Calculations with SevenNet-0, run in SevenNet, supplied the density, formation energy and volume per atom of the 12 crystals of space group Cmmm collected in the table below. The mean atomic mass shown alongside follows from the formula alone and is not a calculated result.

```
crystal       density (g/cm³)  formation energy (eV/atom)  mean atomic mass (u)  volume per atom (Å³)
LaSn2                     7.1                       -0.71                125.44                 29.37
Ta2O5                     7.4                       -2.89                 63.13                 14.15
In2CoAu                   9.8                        0.01                121.39                 20.52
V3Ga                      6.6                       -0.08                 55.64                 13.91
Sc4Al2GaInN8              5.1                       -1.21                 33.15                 10.86
ZrSiO4                    4.8                       -2.83                 30.55                 10.52
NbSb2O7F                  5.6                       -1.74                 42.49                 12.62
Hf3O8                     7.1                       -2.53                 60.31                 14.07
Sr3HfPb2O9                7.2                       -2.23                 66.65                 15.27
ZnPt3S6                   7.5                       -0.30                 84.30                 18.73
Ba2SrSn3O9                6.6                       -2.22                 57.49                 14.42
Na2YS2F                   2.8                       -1.97                 36.33                 21.90
```

As a rule, crystals with a larger volume per atom here also have a higher mean atomic mass, though the pattern is not without exceptions. Na2YS2F and Ta2O5 go against the tendency: Na2YS2F has the larger volume per atom of the two (21.90 Å³ against 14.15 Å³), while its mean atomic mass is lower (36.33 u against 63.13 u). The largest volume per atom in the table belongs to LaSn2, at 29.37 Å³, while ZrSiO4 sits at the other end with 10.52 Å³. Among the 6 entries that contain oxygen, the mean volume per atom is 13.51 Å³, while for the others it is 19.21 Å³.